Table of outward shift of the neighbours, maximum shift of a host atom and defect formation energy for point defects in crystals that contain tin

For 18 point defects in crystals that contain tin, the outward shift of the neighbours, maximum shift of a host atom and defect formation energy were computed with PBEsol, using VASP. The results are given in the table.

```
crystal	crystal structure	defect	mean outward shift of neighbours (Å)	max. shift of a host atom (Å)	defect formation energy (eV)
HfSnO4	Cmmm	Sn-on-Hf antisite, cell of 24 atoms	0.005	0.011	5.58
Ni4CuAgSn2	R-3m	Ni-on-Cu antisite, cell of 32 atoms	0.009	0.026	0.06
Si3Ge2Sn2C3	P3m1	Si-on-Ge antisite (3-fold site), cell of 30 atoms	-0.028	0.034	-0.13
Zn2Sn3O8	P6_3mc	O vacancy (next to 3 Sn), cell of 25 atoms	-0.048	0.075	3.85
Co3Sn2S2	R-3m	Co-on-Sn antisite (6-fold site), cell of 28 atoms	0.058	0.100	2.67
Cd2SnO4	Pbam	Cd-on-Sn antisite, cell of 28 atoms	0.103	0.113	5.09
SnPb2S3	P-3m1	S vacancy (next to 6 Pb), cell of 23 atoms	-0.071	0.113	2.02
SnS2	–	S-on-Sn antisite, sheet, cell of 36 atoms	-0.124	0.131	3.35
SiGeSn2	R3m	Sn-on-Ge antisite, cell of 28 atoms	0.130	0.131	0.15
LiCdPtSn	F-43m	Pt vacancy, cell of 31 atoms	-0.082	0.144	1.76
SrSn2As2	R-3m	As vacancy, +1.6% biaxial strain in the (0001) plane, cell of 34 atoms	-0.058	0.153	2.00
Si3Sn	C2/m	Sn-on-Si antisite (site 2 of 3), cell of 32 atoms	0.163	0.245	-0.35
Si4SnC5	P3m1	Si-on-C antisite (site 2 of 5), cell of 40 atoms	0.225	0.292	3.48
PtSnTe2S2	Cm	Sn-on-Te antisite (site 1 of 3), cell of 24 atoms	-0.015	0.337	0.25
RbKSn2O3	R-3m	Sn vacancy, cell of 27 atoms	0.231	0.512	4.38
Sn3PbO8	Cmmm	O vacancy (site 2 of 3), cell of 23 atoms	-0.122	0.712	2.54
Mg6SnAs	Amm2	Mg vacancy (next to 2 As and 10 Mg), cell of 31 atoms	-0.193	1.286	0.20
YNbNi2Sn2	R3m	Nb vacancy, cell of 23 atoms	-0.435	1.836	3.29
```

The outward shift of the neighbours ranges from -0.435 Å for the Nb vacancy in YNbNi2Sn2 to 0.231 Å for the Sn vacancy in RbKSn2O3. Sorting the table by maximum shift of a host atom does not bring the outward shift of the neighbours into any recognizable order. The mean outward shift of the neighbours is 0.122 Å for the 4 crystals that contain silicon and -0.053 Å for all others.

We treat only neutral defects, and the defect energies assume that atoms are exchanged with the pure elements.